The 7 films with (10-10) faces in the table come with their ionisation energy, band gap and electron affinity. These are PBEsol results from VASP. We did not relax the structures again here. They had already been relaxed with PBE.

| crystal | crystal structure | film | ionisation energy (eV) | band gap (eV) | electron affinity (eV) |
|---|---|---|---|---|---|
| Na3ICl2(10-10) | P-3m1 | 11.0 Å | 5.74 | 3.1 | 2.600 |
| Sc2GaN3(10-10) | P-3m1 | 5.5 Å | 5.38 | 2.0 | 3.407 |
| SiC(10-10) | wurtzite | 16.1 Å, H-capped | 4.89 | 2.4 | 2.498 |
| K2Si2Pb2O7(10-10) | P-3 | 5.0 Å | 4.78 | 3.2 | 1.569 |
| MgS(10-10) | P6_3mc | 3.5 Å | 4.76 | 1.1 | 3.646 |
| Pb3Te2S(10-10) | P-3m1 | 15.6 Å | 4.59 | 0.5 | 4.070 |
| NaSrP(10-10) | P-62m | 20.0 Å | 2.70 | 0.6 | 2.087 |

- Where the ionisation energy is higher, the band gap is usually larger too.
- Sc2GaN3(10-10) and K2Si2Pb2O7(10-10) go against this tendency. Sc2GaN3(10-10) has the higher ionisation energy (5.38 eV against 4.78 eV), but its band gap is smaller (2.0 eV against 3.2 eV).
- K2Si2Pb2O7(10-10) has an ionisation energy of 4.78 eV and MgS(10-10) one of 4.76 eV. Their band gap values, 3.2 eV and 1.1 eV, lie well apart.